**Calculated density and volume per atom for crystals of space group P-62m**

The table lists density and volume per atom for 9 crystals of space group P-62m, all calculated with PET-OMat-S in UPET 0.3.1.

| crystal | density (g/cm³) | volume per atom (Å³) |
|---|---|---|
| Co2NiPdAs2 | 9.106 | 13.155 |
| NbFeB | 7.931 | 11.136 |
| ScFeGe | 6.002 | 15.995 |
| HfNb2Mo3N6 | 9.491 | 10.733 |
| Sc3Te3N | 5.128 | 24.597 |
| Mn2P | 6.736 | 11.574 |
| K5AgTe3 | 2.814 | 44.994 |
| VPdSi | 7.172 | 14.312 |
| NbCrSi | 6.749 | 14.187 |

There is a general tendency for a larger volume per atom to come with a lower density. Compared with Mn2P, VPdSi has a larger volume per atom, 14.312 Å³ against 11.574 Å³, and nevertheless a higher density, 7.172 g/cm³ against 6.736 g/cm³. Although VPdSi has more volume per atom than Mn2P, it is the denser of the two. Its mean atomic mass of 62 u against 47 u for Mn2P accounts for this, since density is that mass divided by the volume per atom. K5AgTe3 has the largest volume per atom of the set, 44.994 Å³, while the smallest volume per atom is that of HfNb2Mo3N6, 10.733 Å³.